## Computed band gaps for a set of crystals of space group I4mm that contain oxygen

Calculations with revTPSS in VASP supply the band gaps of the 12 crystals of space group I4mm that contain oxygen gathered in the following table. Before these calculations, the structures were relaxed with another method, r2SCAN. Unlike the other columns, the mean atomic mass comes from the formula, not from the calculations.

| crystal | mean atomic mass (u) | band gap (eV) |
|---|---|---|
| Sr3ZrHfO7 | 53.71 | 3.4 |
| Sr3HfTiO7 | 50.10 | 2.0 |
| Sr3HfSnO7 | 56.00 | 3.2 |
| VWO5 | 44.97 | 0.0 |
| VMoO5 | 32.41 | 0.0 |
| NbMoO5 | 38.41 | 0.0 |
| Sr3HfGeO7 | 52.16 | 2.9 |
| WMoO5 | 51.40 | 0.0 |
| NbWO5 | 50.96 | 0.0 |
| WGeO5 | 48.07 | 1.9 |
| HfSnPb2O6 | 80.76 | 2.4 |
| HfWO5 | 63.19 | 1.6 |

- The 6 crystals that contain hafnium have a mean band gap of 2.6 eV, the others one of 0.3 eV.
- A larger band gap is, for the most part, accompanied by a higher mean atomic mass.
- One exception is Sr3ZrHfO7: its band gap is larger than that of HfSnPb2O6 (3.4 eV against 2.4 eV), yet its mean atomic mass, 53.71 u, is lower than that of HfSnPb2O6, 80.76 u.
- In the comparison of Sr3HfGeO7 with HfWO5, the tendency is also broken. Here Sr3HfGeO7 shows the larger band gap, 2.9 eV as opposed to 1.6 eV, but a mean atomic mass of 52.16 u that is lower than the 63.19 u of HfWO5.

These calculations leave open whether all of the crystals can be made. Some of them exist only on paper.